## Films with (100) faces compared by ionisation energy, surface energy and mean nearest-neighbour distance

We calculated the ionisation energy, surface energy and mean nearest-neighbour distance of 10 films with (100) faces with r2SCAN, running the calculations in the unnamed code. The table gathers the results.

| crystal | crystal structure | film | ionisation energy (eV) | surface energy (J/m²) | mean nearest-neighbour distance (Å) |
|---|---|---|---|---|---|
| HgSO4(100) | Pmn2_1 | 6.6 Å | 7.759 | 0.385 | 1.607 |
| ThSO(100) | P4/nmm | 5.9 Å | 5.537 | 1.232 | 2.474 |
| TiSiO4(100) | Cmmm | 9.4 Å | 7.785 | 0.988 | 1.774 |
| ThSeO(100) | P4/nmm | 6.0 Å | 4.918 | 1.190 | 2.519 |
| GeO2(100) | rutile | 6.6 Å | 8.871 | 1.183 | 1.836 |
| Mg3Zn2O5(100) | C2/m | 12.9 Å | 5.032 | 2.860 | 2.001 |
| GeSn4Te5(100) | I4 | 19.7 Å | 4.523 | 0.216 | 2.913 |
| SrBiIO2(100) | Cmcm | 8.8 Å | 5.745 | 0.919 | 2.454 |
| Ga5AsP3N(100) | Imm2 | 7.5 Å | 5.158 | 0.794 | 2.220 |
| TaVO5(100) | Pmn2_1 | 7.5 Å | 7.163 | 0.522 | 1.746 |

The largest mean nearest-neighbour distance belongs to GeSn4Te5(100) (2.913 Å), the smallest to HgSO4(100) (1.607 Å). As a rough rule, crystals with a higher ionisation energy tend to have a smaller mean nearest-neighbour distance. ThSO(100) and Mg3Zn2O5(100) run against this tendency. ThSO(100) has the higher ionisation energy of the two (5.537 eV and 5.032 eV), while its mean nearest-neighbour distance is larger (2.474 Å and 2.001 Å).